**Maximum atomic spin moment and gap between filled and empty levels computed for point defects in crystals that contain silicon**

Below are maximum atomic spin moment and gap between filled and empty levels of 16 point defects in crystals that contain silicon. All values were calculated with PBE0 using VASP 6.6.1. Geometry relaxation was done separately, with r2SCAN.

```
crystal    crystal structure                                             defect  max. spin moment of an atom (μB)  gap between filled and empty levels (eV)
SiGeN2O                   Cc                                           16.7% Ga                             0.219                                     0.000
SiGeSnN4                Imma                         Ga-doped, cell of 28 atoms                             0.116                                     0.000
SiC              zinc blende                         Cd-doped, cell of 54 atoms                             0.195                                     0.000
SiGe7                     Cm                         Mn-doped, cell of 32 atoms                             4.017                                     0.000
NiSi3P4                I-42m  Ni-on-Si antisite (site 2 of 2), cell of 32 atoms                             0.720                                     0.000
HfSiC2                  P3m1                          N-doped, cell of 32 atoms                             0.108                                     0.773
SiGe5N8                   Pm                                             20% Sb                             0.329                                     1.480
Al2SiO5                  P-1                         Zn-doped, cell of 32 atoms                             0.430                                     1.724
SiO2                P4_12_12                         Cd-doped, cell of 24 atoms                             0.627                                     1.880
Si5GeN8                   Pm         Si vacancy (site 4 of 5), cell of 27 atoms                             0.631                                     1.979
Si3Ge3N8                  Cc          N vacancy (site 6 of 8), cell of 27 atoms                             0.182                                     2.049
MgSiO3                   R-3                         Sb-doped, cell of 40 atoms                             0.367                                     2.281
NaSi2N3               Cmc2_1          N vacancy (3-fold site), cell of 35 atoms                             0.168                                     2.337
MgSiN2                 I-42d                       Si vacancy, cell of 31 atoms                             0.576                                     2.534
KAlSiO4                 P6_3                         Sb-doped, cell of 42 atoms                             0.187                                     2.678
Sc2SiGeO7                 Cm                                            14.3% N                             0.582                                     3.352
```

The maximum atomic spin moment ranges from 0.108 μB for N-doped HfSiC2 to 4.017 μB for Mn-doped SiGe7. In this set, gap between filled and empty levels shows no clear dependence on maximum atomic spin moment.